The table below lists 6 crystals of space group Pm-3m with their Fermi velocity and lattice parameter a. All of these values come from LDA calculations run in CP2K 2026.2.

\begin{tabular}{lrr}
\hline
crystal & mean Fermi velocity (×10⁵ m/s) & a (Å) \\
\hline
Sn & 13.81 & 3.00 \\
Se & 16.63 & 2.77 \\
Te & 16.33 & 3.15 \\
Ge & 14.61 & 2.64 \\
Bi & 17.53 & 3.20 \\
Si & 13.35 & 2.50 \\
\hline
\end{tabular}

If you sort by Fermi velocity, the lattice parameter a tends to climb along with it. It is a tendency, not a strict rule. Not every pair fits. For Se the Fermi velocity is 16.63 ×10⁵ m/s and for Sn it is 13.81 ×10⁵ m/s, so Se is ahead there. Its lattice parameter a, however, is smaller: 2.77 Å for Se, 3.00 Å for Sn. The Fermi velocity spans from 13.35 ×10⁵ m/s for Si up to 17.53 ×10⁵ m/s for Bi.